### Crystals of space group I4mm that contain nitrogen: mean nearest-neighbour distance, Poisson's ratio, elastic constant C11 and bulk modulus

The table lists mean nearest-neighbour distance, Poisson's ratio, elastic constant C11 and bulk modulus for 12 crystals of space group I4mm that contain nitrogen. We compute every value with PBEsol, running VASP.

<table>
<tr><th>crystal</th><th>mean nearest-neighbour distance (Å)</th><th>Poisson's ratio</th><th>C11 (GPa)</th><th>bulk modulus (GPa)</th></tr>
<tr><td>Ti2NbCN2</td><td>2.10</td><td>0.226</td><td>570.67</td><td>297.2</td></tr>
<tr><td>Hf2NbC2N</td><td>2.24</td><td>0.217</td><td>551.32</td><td>285.6</td></tr>
<tr><td>ZrHf2CN2</td><td>2.26</td><td>0.218</td><td>515.78</td><td>271.7</td></tr>
<tr><td>ZrHf2C2N</td><td>2.27</td><td>0.196</td><td>514.86</td><td>261.2</td></tr>
<tr><td>ZrTiVN3</td><td>2.05</td><td>0.263</td><td>511.33</td><td>278.9</td></tr>
<tr><td>ZrTiNbN3</td><td>2.13</td><td>0.265</td><td>493.36</td><td>284.9</td></tr>
<tr><td>Zr2NbCN2</td><td>2.23</td><td>0.241</td><td>484.57</td><td>274.0</td></tr>
<tr><td>Sc3Al3InN7</td><td>2.05</td><td>0.210</td><td>429.75</td><td>211.9</td></tr>
<tr><td>LuScInN3</td><td>2.27</td><td>0.227</td><td>372.06</td><td>188.4</td></tr>
<tr><td>LaScInN3</td><td>2.21</td><td>0.293</td><td>280.13</td><td>137.9</td></tr>
<tr><td>HfTiN2O</td><td>1.92</td><td>0.383</td><td>210.05</td><td>170.3</td></tr>
<tr><td>ZrHfN2O</td><td>2.02</td><td>0.384</td><td>199.97</td><td>163.4</td></tr>
</table>

Of all these crystals, LaScInN3 shows the lowest bulk modulus at 137.9 GPa, while Ti2NbCN2 reaches 297.2 GPa, the highest bulk modulus here. Bulk modulus and elastic constant C11 tend to move together here: a higher bulk modulus usually comes with a higher elastic constant C11.

Take ZrTiNbN3 and ZrHf2CN2. The bulk modulus of ZrTiNbN3 is higher, 284.9 GPa against 271.7 GPa, but its elastic constant C11, 493.36 GPa, is lower than that of ZrHf2CN2, 515.78 GPa. Another pair that doesn't fit is Zr2NbCN2 and ZrHf2C2N. If you put their numbers side by side, the bulk modulus is 274.0 GPa for Zr2NbCN2 and 261.2 GPa for ZrHf2C2N, so Zr2NbCN2 has the higher bulk modulus. The elastic constant C11, though, is 484.57 GPa for Zr2NbCN2 and 514.86 GPa for ZrHf2C2N, which makes it lower for Zr2NbCN2. Among these crystals, 4 contain niobium. Their bulk modulus averages 285.4 GPa, compared with 210.5 GPa for the others.